# Net spin moment per atom, work function and surface energy computed for a set of films with (100) faces

This table collects calculated net spin moment per atom, work function and surface energy for 10 films with (100) faces, obtained with PBE in VASP.

| crystal | crystal structure | film | net moment per atom (μB) | work function (eV) | surface energy (J/m²) |
|---|---|---|---|---|---|
| Fe2Co(100) | Fmmm | 7.1 Å | 2.408 | 3.9 | 2.512 |
| Mn2AlAs(100) | P2_1 | 4.7 Å | 1.487 | 4.3 | 1.263 |
| GdPdRuSi2(100) | I-4m2 | 6.1 Å | 1.422 | 4.1 | 1.749 |
| GdPd2P2(100) | I4/mmm | 4.1 Å | 1.378 | 4.0 | 1.110 |
| CaMnBi2(100) | P4/nmm | 6.8 Å | 0.646 | 3.7 | 0.561 |
| Ni5Pd(100) | C2/m | 12.4 Å | 0.635 | 5.0 | 2.006 |
| YFeAsS(100) | P4/nmm | 6.7 Å | 0.544 | 4.7 | 0.483 |
| LuMnCoSi2(100) | I-4m2 | 7.7 Å | 0.536 | 4.2 | 2.015 |
| GaCoAgO3(100) | Pmn2_1 | 6.0 Å | 0.515 | 4.2 | 0.464 |
| CrCoSi2(100) | P2_1 | 13.7 Å | 0.176 | 4.7 | 2.443 |

Sorting by the surface energy gives no clear order in the net spin moment per atom. Averaged over the 3 crystals that contain silicon, the surface energy is 2.069 J/m². The remaining crystals average 1.200 J/m².